All values in the table were calculated with PBEsol using GPAW. They cover the effective hole mass and minimum direct gap of 10 crystals of space group R3m. Geometries were taken from a prior relaxation with PBE.

\begin{tabular}{lrr}
\hline
crystal & hole mass (mₑ) & minimum direct gap (eV) \\
\hline
GaBSbAs & 0.1 & 0.7 \\
Al2SbAs & 0.2 & 0.3 \\
Al2AsP & 0.3 & 2.0 \\
ZnSiN2 & 0.5 & 0.6 \\
Pb2SeS & 0.6 & 1.1 \\
ScAlO3 & 0.9 & 4.3 \\
BaSnO2 & 1.1 & 2.3 \\
Sr2IBrCl2 & 1.5 & 4.1 \\
BaTiO3 & 1.5 & 3.0 \\
CsLiNb2O6 & 1.8 & 3.0 \\
\hline
\end{tabular}

A larger minimum direct gap mostly goes with a larger effective hole mass. The trend does not hold for ScAlO3 compared with BaTiO3. With a minimum direct gap of 4.3 eV against 3.0 eV, ScAlO3 still has the smaller effective hole mass, 0.9 mₑ against 1.5 mₑ.